Data for crystals of space group C2/m: densities of states near the Fermi level

This table holds calculated densities of states near the Fermi level for 12 crystals of space group C2/m. I ran the calculations in VASP 6.6.1 at the TPSS level. The structures used here were relaxed beforehand with PBEsol. No calculation was needed for the mean atomic mass, since the formula fixes it.

```
crystal    DOS within 0.2 eV of the Fermi level (states/eV per atom)  mean atomic mass (u)
AgIrRu2                                                        1.321                 125.6
TiW4                                                           0.615                 156.6
W3Mo2                                                          0.486                 148.7
Nb2W3                                                          0.479                 147.5
TaW4                                                           0.372                 183.3
Ta3Nb2C5                                                       0.327                  78.9
HfRuPb2O6                                                      0.286                  79.0
AlFeBi2O6                                                      0.277                  59.7
Sr2HfRuO6                                                      0.262                  55.1
Hg2P3                                                          0.159                  98.8
Al2P3                                                          0.142                  29.4
WMoSi4                                                         0.082                  65.4
```

In this table the highest density of states near the Fermi level belongs to AgIrRu2, with 1.321 states/eV per atom, and the lowest density of states near the Fermi level to WMoSi4, with 0.082 states/eV per atom. Crystals with a higher mean atomic mass mostly have a higher density of states near the Fermi level as well. I note TaW4 and AgIrRu2 as one departure from the rule. The mean atomic mass of TaW4 (183.3 u) is higher than that of AgIrRu2 (125.6 u), and still its density of states near the Fermi level, 0.372 states/eV per atom, is lower than 1.321 states/eV per atom. Averaged over the 3 crystals that contain ruthenium, the density of states near the Fermi level is 0.623 states/eV per atom. For the rest it is 0.327 states/eV per atom.